# Crystals that contain bismuth: calculated band gaps

Here are the band gaps I calculated for 7 crystals that contain bismuth, using LDA as implemented in PySCF. The crystal structures themselves had been relaxed beforehand with PBEsol. The mean atomic mass follows from the formula of each crystal and is not one of the calculated results.

| crystal | structure | band gap (eV) | mean atomic mass (u) |
|---|---|---|---|
| AgBiTe2 | P4/mmm | 0.00 | 143.01 |
| Rb3Bi | Fm-3m | 0.00 | 116.35 |
| AgBiTe2 | R-3m | 0.00 | 143.01 |
| K3Bi | Fm-3m | 0.24 | 81.57 |
| YNiBi | half-Heusler | 0.25 | 118.86 |
| AgBi2S3Br | P2_1/m | 0.37 | 100.27 |
| KZr2BiO6 | P4/mmm | 1.87 | 52.65 |

The band gap tends to move opposite to the mean atomic mass, in the sense that crystals whose mean atomic mass is higher mostly have a smaller band gap. An example that does not follow the pattern is YNiBi, whose mean atomic mass of 118.86 u exceeds the 116.35 u of Rb3Bi, while the band gap of YNiBi (0.25 eV) is larger than that of Rb3Bi (0.00 eV).